Given below: surface energy, electron affinity and ionisation energy of 15 films with (100) faces. All values were calculated with PBEsol, using GPAW.

| crystal | crystal structure | film | surface energy (J/m²) | electron affinity (eV) | ionisation energy (eV) |
|---|---|---|---|---|---|
| SiGeO4(100) | Pmn2_1 | 4.2 Å | 2.390 | 6.92 | 7.275 |
| ZrO2(100) | Pca2_1 | 5.3 Å | 1.291 | 3.65 | 7.367 |
| MgZn5O6(100) | C2 | 4.8 Å | 1.100 | 4.22 | 6.017 |
| SrCu2O3(100) | Cmmm | 3.9 Å | 0.980 | 4.49 | 4.512 |
| Al2BSbAs2(100) | Imm2 | 5.8 Å | 0.873 | 5.12 | 5.144 |
| Ga3In2As5(100) | C2 | 18.5 Å | 0.833 | 3.91 | 4.771 |
| Ca4SbPO(100) | I4mm | 9.1 Å | 0.822 | 2.33 | 2.639 |
| Ga3As2P(100) | I-4m2 | 4.0 Å | 0.644 | 3.60 | 5.181 |
| HfSnS4(100) | P2_1 | 12.4 Å | 0.533 | 5.94 | 6.490 |
| TeSe(100) | C2 | 22.3 Å | 0.513 | 4.85 | 5.112 |
| In5BiSb4(100) | Imm2 | 7.0 Å | 0.446 | 4.43 | 4.521 |
| MgCd2S3(100) | Pmn2_1 | 4.1 Å | 0.428 | 3.70 | 6.190 |
| LiGaS2(100) | Pmn2_1 | 9.5 Å | 0.404 | 3.72 | 6.109 |
| TaBiTe4(100) | Pmn2_1 | 7.8 Å | 0.287 | 4.34 | 4.829 |
| CsAuBr3(100) | I4/mmm | 3.8 Å | 0.146 | 5.20 | 5.710 |

Ionisation energy: maximum 7.367 eV (ZrO2(100)), minimum 2.639 eV (Ca4SbPO(100)). Sorting by ionisation energy gives no clear order in the surface energy. SiGeO4(100) and ZrO2(100): ionisation energy 7.275 eV and 7.367 eV, surface energy 2.390 J/m² and 1.291 J/m². Almost equal in the one, clearly apart in the other.